# Crystals that contain indium: Debye temperature, elastic constant C44 and basal-plane phonon-limited resistivity at 300 K

For 11 crystals that contain indium, the table gives the Debye temperature, elastic constant C44 and basal-plane phonon-limited resistivity at 300 K. The calculations used PBEsol as implemented in the unnamed code.

| crystal | elastic Debye temperature (K) | C44 (GPa) | basal-plane phonon-limited resistivity at 300 K (μΩ cm) |
|---|---|---|---|
| Ti4InSnC2 (P-6m2) | 545.2 | 101 | 12.96 |
| V2InN (P6_3/mmc) | 497.0 | 103 | 27.28 |
| V2In (I4/mmm) | 454.7 | 111 | 11.57 |
| SrMg2InSn (I4mm) | 271.4 | 31 | 12.34 |
| In2AsP (R-3m) | 267.4 | 46 | 28.53 |
| In2Ni2SnSb (P-4m2) | 259.6 | 33 | 12.78 |
| In4NiAg (P4/mmm) | 223.2 | 29 | 6.47 |
| InAg5 (R32) | 216.8 | 24 | 4.99 |
| InAuPdSb (P3m1) | 203.2 | 48 | 12.80 |
| InAu2Pd (I-4m2) | 178.2 | 37 | 11.12 |
| InAg2Au (P-3m1) | 165.0 | 30 | 5.75 |

At 28.53 μΩ cm, the basal-plane phonon-limited resistivity at 300 K of In2AsP is the highest in the set. The basal-plane phonon-limited resistivity at 300 K of InAg5 is the lowest, at 4.99 μΩ cm. The elastic constant C44 and the basal-plane phonon-limited resistivity at 300 K tend to rise together. An exception is V2In. Its elastic constant C44 is higher than that of In2AsP (111 GPa against 46 GPa), but its basal-plane phonon-limited resistivity at 300 K is lower: 11.57 μΩ cm against 28.53 μΩ cm. The mean basal-plane phonon-limited resistivity at 300 K is 5.74 μΩ cm over the 3 crystals that contain silver and 16.17 μΩ cm over the remaining ones.